This table holds calculated values of minimum direct gap and mean nearest-neighbour distance for 10 crystals that contain indium. The calculations used LDA and were run in GPAW 26.7.0. The mean atomic mass listed here is derived from the formula rather than calculated.

| crystal | mean atomic mass (u) | minimum direct gap (eV) | mean nearest-neighbour distance (Å) |
|---|---|---|---|
| GaInN2 (I-42d) | 53.14 | 0.572 | 2.00 |
| Al3InB2N6 (P3m1) | 25.12 | 1.122 | 1.73 |
| AlIn3As3P (P3m1) | 78.40 | 0.277 | 2.50 |
| InSe (P6_3/mmc) | 96.90 | 0.303 | 2.62 |
| YInAg2Te4 (I-4) | 116.23 | 1.093 | 2.75 |
| InTlS2 (R-3m) | 95.83 | 0.932 | 2.74 |
| Zn3In2S6 (P3m1) | 56.19 | 0.177 | 2.34 |
| AlGa2InAs4 (P-42m) | 72.62 | 0.478 | 2.46 |
| InS (P6_3/mmc) | 73.44 | 0.746 | 2.49 |
| Al2InSbP2 (I-4m2) | 58.75 | 0.928 | 2.45 |

The table shows a tendency for the mean atomic mass to rise along with the mean nearest-neighbour distance. An exception appears between InTlS2 (mean nearest-neighbour distance 2.74 Å, mean atomic mass 95.83 u) and InSe (mean nearest-neighbour distance 2.62 Å, mean atomic mass 96.90 u). The mean nearest-neighbour distance is larger for InTlS2, but its mean atomic mass is lower. Of all entries, YInAg2Te4 has the largest mean nearest-neighbour distance, 2.75 Å, and Al3InB2N6 the smallest, 1.73 Å. Whether each of these crystals can actually be made is not settled by such calculations, and some are known only on paper.